Below are 6 crystals of the CsCl type. We calculated their band gap, density and lattice parameter a with LDA, using VASP.

| crystal | band gap (eV) | density (g/cm³) | a (Å) |
|---|---|---|---|
| KBr | 4.06 | 3.50 | 3.8351 |
| RbBr | 4.13 | 4.38 | 3.9731 |
| CsBr | 4.50 | 4.95 | 4.1488 |
| AlCo | 0.00 | 6.53 | 2.7953 |
| HfZn | 0.00 | 12.11 | 3.2216 |
| HfOs | 0.00 | 18.68 | 3.2002 |

Compare the band gap and lattice parameter a columns. Mostly, where the band gap is larger, the lattice parameter a is larger too. Going down a group gives this series: KBr 4.06 eV, RbBr 4.13 eV, CsBr 4.50 eV. The band gap grows with every step.

Expect the LDA band gaps to be somewhat smaller than measured values. Measured volumes are usually slightly larger than those from LDA. This makes the calculated densities slightly too high.